Listed below are the calculated outward shift of the neighbours, maximum shift of a host atom and defect formation energy of 12 point defects in crystals that contain niobium. All values come from SevenNet-l3i5 calculations carried out in SevenNet.

| crystal | crystal structure | defect | mean outward shift of neighbours (Å) | max. shift of a host atom (Å) | defect formation energy (eV) |
|---|---|---|---|---|---|
| KNbO3 | Amm2 | Nb vacancy, cell of 29 atoms | -0.241 | 1.61 | 12.12 |
| LaNbO4 | I4_1/a | La vacancy, cell of 23 atoms | 0.250 | 0.63 | 13.98 |
| YNbO4 | P2/c | Y-on-Nb antisite, cell of 24 atoms | 0.256 | 0.32 | 3.16 |
| NbS2 | – | S-on-Nb antisite, sheet, cell of 36 atoms | 0.168 | 0.28 | 1.81 |
| TaNbGa6 | C2/m | Ga vacancy (next to 8 Ga, 1 Nb and 3 Ta), cell of 23 atoms | -0.067 | 0.19 | 1.05 |
| TiNbCo4 | F-43m | Ti vacancy, cell of 23 atoms | -0.020 | 0.15 | 2.73 |
| Ti2NbN3 | I4/mmm | Nb vacancy, cell of 29 atoms | 0.030 | 0.13 | 0.96 |
| HfNbO4 | P-4m2 | Hf-on-Nb antisite, cell of 24 atoms | 0.047 | 0.10 | -3.58 |
| Ba3MgNb2O9 | P-3m1 | Ba vacancy (site 1 of 2), cell of 29 atoms | 0.026 | 0.09 | 8.53 |
| TiNbN2 | I4_1/amd | Nb-on-Ti antisite, cell of 32 atoms | 0.059 | 0.07 | 1.79 |
| TaNbVN3 | P3m1 | Ta-on-V antisite, cell of 24 atoms | 0.002 | 0.06 | -1.49 |
| TiNbSi4 | Amm2 | Ti-on-Nb antisite, cell of 30 atoms | -0.025 | 0.04 | -0.24 |

The defect formation energy ranges from -3.58 eV for the Hf-on-Nb antisite in HfNbO4 to 13.98 eV for the La vacancy in LaNbO4. On the whole, a higher defect formation energy goes together with a larger maximum shift of a host atom in this table. An exception is found in the Ba vacancy in Ba3MgNb2O9 and the Ga vacancy in TaNbGa6: although the defect formation energy of the Ba vacancy in Ba3MgNb2O9 is higher (8.53 eV against 1.05 eV), its maximum shift of a host atom is smaller than that of the Ga vacancy in TaNbGa6 (0.09 Å against 0.19 Å). The 5 crystals that contain oxygen have a mean defect formation energy of 6.84 eV, while the others have a mean of 0.94 eV. Each defect is taken to be neutral, and its energy is referred to the pure elements as the source and sink of atoms.